This table holds calculated density and mean nearest-neighbour distance for 7 crystals that contain palladium. The calculations used r2SCAN as implemented in the unnamed code. Mean atomic mass: from the formula, not computed.

| crystal | structure | density (g/cm³) | mean nearest-neighbour distance (Å) | mean atomic mass (u) |
|---|---|---|---|---|
| Pd7RhMo | Fmm2 | 11.796 | 2.6640 | 105 |
| TiTaPd2Si4 | Pm | 7.614 | 2.4862 | 69 |
| NiPdSi2 | Pmc2_1 | 6.898 | 2.3265 | 55 |
| Pd2Si | antifluorite | 8.710 | 2.4617 | 80 |
| MnPd | CsCl type | 8.907 | 2.6934 | 81 |
| Cu2PdO4 | I4_1/a | 6.810 | 1.8723 | 43 |
| TaNbPd2 | Pccm | 12.271 | 2.6938 | 122 |

Sorted by the density, the crystals fall in exactly the same order as sorted by the mean atomic mass, without exception.